# Crystals of four elements: band gaps

The following table gives band gaps for 9 crystals of four elements, as calculated by GPAW at the rSCAN level. Crystal structures were relaxed with PBEsol before these calculations. Unlike the other columns, mean atomic mass does not come from the calculations but from the formula.

```
crystal            band gap (eV)  mean atomic mass (u)
LaYSi2O7 (C2)               5.40                    36
Sr2TaGaO6 (Fm-3m)           4.48                    52
ScHf2TaO8 (I-4)             4.18                    59
ZrHfPb2O6 (Fm-3m)           2.87                    78
YGa4BN6 (P3m1)              1.96                    39
Al2GaAsP2 (Imm2)            1.76                    43
MgZnCd2Te4 (Pmm2)           1.72                   103
AlInSbAs (P3m1)             0.34                    85
CoCuAgSn (F-43m)            0.00                    87
```

In most cases, the higher the mean atomic mass, the smaller the band gap. The tendency does not hold for Sr2TaGaO6 compared with YGa4BN6. Although Sr2TaGaO6 has the higher mean atomic mass (52 u, against 39 u for YGa4BN6), its band gap of 4.48 eV is larger than the 1.96 eV of YGa4BN6. A further exception is ScHf2TaO8, which has the higher mean atomic mass (59 u against 43 u for Al2GaAsP2), yet its band gap is larger than that of Al2GaAsP2 (4.18 eV against 1.76 eV). The 4 crystals that contain oxygen have a mean band gap of 4.23 eV. For the others, the mean is 1.16 eV.